**Calculated formation energy, density, elastic constant C33 and Young's modulus of crystals of three elements**

Calculated with LDA in CP2K 2026.2, the formation energy, density, elastic constant C33 and Young's modulus of 17 crystals of three elements are collected in the table below.

| crystal | structure | formation energy (eV/atom) | density (g/cm³) | C33 (GPa) | Young's modulus (GPa) |
|---|---|---|---|---|---|
| Si3Sn2C | P3m1 | 0.4031 | 4.6 | 203.5 | 122.5 |
| Si6SnC | R3m | 0.2836 | 3.4 | 197.7 | 157.5 |
| SiGe2Pb | P3m1 | 0.2220 | 6.4 | 143.0 | 97.1 |
| Al3GaH12 | R-3m | -0.0833 | 1.5 | 88.2 | 74.5 |
| InAlSb2 | P3m1 | -0.1278 | 5.2 | 105.6 | 67.5 |
| In3SbAs2 | I-4m2 | -0.1582 | 5.8 | 76.2 | 66.2 |
| In6As5P | P3m1 | -0.2070 | 5.6 | 111.6 | 73.0 |
| GeSn2Se6 | P-31m | -0.2485 | 6.1 | 31.3 | 52.3 |
| Ga4AsP3 | I-42m | -0.4007 | 4.6 | 135.9 | 133.3 |
| Al3CoCu | P3m1 | -0.4378 | 5.0 | 302.9 | 228.1 |
| MgGeN2 | P3m1 | -0.6625 | 4.4 | 302.2 | 199.3 |
| ScSbSe3 | R3m | -0.9793 | 5.6 | 62.3 | 67.6 |
| YInN2 | R-3m | -1.1137 | 7.4 | 316.5 | 235.0 |
| YScAs2 | P4/mmm | -1.5357 | 5.5 | 221.7 | 144.9 |
| ScNO4 | I4_1/amd | -1.7912 | 3.7 | 528.8 | 192.2 |
| ScSbO4 | I4_1/amd | -2.2521 | 5.1 | 337.3 | 113.4 |
| PbTiO3 | P4mm | -2.5883 | 8.3 | 79.1 | 148.9 |

Where elastic constant C33 is higher, Young's modulus is usually higher too. One exception: SiGe2Pb has the higher elastic constant C33 (143.0 GPa against 79.1 GPa for PbTiO3), yet its Young's modulus (97.1 GPa) is lower than that of PbTiO3 (148.9 GPa). Comparing ScSbO4 with Si6SnC gives another exception. The elastic constant C33 is higher for ScSbO4 (337.3 GPa, compared with 197.7 GPa for Si6SnC), yet the Young's modulus of ScSbO4 is lower (113.4 GPa, compared with 157.5 GPa for Si6SnC). Averaged over the 3 crystals that contain nitrogen, the elastic constant C33 is 382.5 GPa, against 149.7 GPa for the rest. Of all entries, ScNO4 has the highest elastic constant C33 at 528.8 GPa, while GeSn2Se6 has the lowest at 31.3 GPa.

Densities from LDA are usually slightly too high, because its volumes are slightly smaller than measured.